# Data for crystals of space group Amm2: volume per atom and density

This table holds calculated volume per atom and density for 17 crystals of space group Amm2. I ran the calculations in UPET 0.3.1 at the PET-MAD-S 1.6 level. Unlike the other columns, the mean atomic mass comes from the formula, not from the calculations.

```
crystal	mean atomic mass (u)	volume per atom (Å³)	density (g/cm³)
CoNiB2	34.81	7.72	7.5
Zr3HfO8	48.35	11.26	7.1
Si5C3	22.06	12.36	3.0
W3MoO12	52.47	13.99	6.2
TiAl6Ru3	51.30	14.13	6.0
TiAl4W	56.61	15.24	6.2
ZrHfTi2Si8	49.18	15.27	5.3
WMoS3O	65.33	16.21	6.7
ZrTiTa2Si2	92.86	16.82	9.2
In2Ag7Au2Sn	124.78	19.12	10.8
Ca2Mg2ScHfGe4	64.27	21.00	5.1
Ga3AlAs4	66.98	22.85	4.9
Ga4SbAs3	78.18	24.32	5.3
NaScBi2Sb2	121.57	28.04	7.2
AlGaIn6Te8	112.90	32.77	5.7
Cs2Pb2Br3Cl3	102.63	37.77	4.5
CsPbIBr2	125.36	44.75	4.7
```

The volume per atom of CsPbIBr2, 44.75 Å³, is the largest in the table, and that of CoNiB2, 7.72 Å³, is the smallest. Crystals with a larger volume per atom mostly have a higher mean atomic mass as well. I note Ga4SbAs3 and In2Ag7Au2Sn as one departure from the rule. The volume per atom of Ga4SbAs3 (24.32 Å³) is larger than that of In2Ag7Au2Sn (19.12 Å³), and still its mean atomic mass, 78.18 u, is lower than 124.78 u. Compared with W3MoO12, ZrHfTi2Si8 is also out of line. Its volume per atom is larger (15.27 Å³ against 13.99 Å³), whereas its mean atomic mass is lower (49.18 u against 52.47 u).